## Data memo: band gap and mean nearest-neighbour distance of films with (11-20) faces

The table lists the band gap and mean nearest-neighbour distance of 13 films with (11-20) faces, calculated with PBE in VASP.

| crystal | crystal structure | film | band gap (eV) | mean nearest-neighbour distance (Å) |
|---|---|---|---|---|
| MgZn4Te5(11-20) | R3m | 6.6 Å | 1.805 | 2.645 |
| Re(11-20) | hcp | 5.5 Å | 0.000 | 2.572 |
| Al2Ga2SbAs3(11-20) | R3m | 6.2 Å | 0.281 | 2.503 |
| NiCu(11-20) | R-3m | 6.3 Å | 0.000 | 2.432 |
| Al2GaAsP2(11-20) | P3m1 | 3.9 Å | 2.032 | 2.329 |
| GeSn2C(11-20) | P3m1 | 7.9 Å | 0.363 | 2.294 |
| Ca2N(11-20) | R-3m | 5.4 Å | 0.000 | 2.249 |
| LaYO3(11-20) | P3m1 | 7.6 Å | 2.830 | 2.224 |
| La2ScAlO6(11-20) | R-3 | 11.2 Å | 3.804 | 2.019 |
| MgZnO2(11-20) | P-6m2 | 7.0 Å | 1.315 | 1.978 |
| CoPdO2(11-20) | R-3m | 7.2 Å | 0.000 | 1.902 |
| Al5Ga3In2N10(11-20) | – | 8 Å, In at the surface | 1.247 | 1.895 |
| Ru2N(11-20) | R-3m | 6.9 Å | 0.000 | 1.885 |

The data give no clear link between the band gap and the mean nearest-neighbour distance. The mean nearest-neighbour distance is largest for MgZn4Te5(11-20), at 2.645 Å, and smallest for Ru2N(11-20), at 1.885 Å.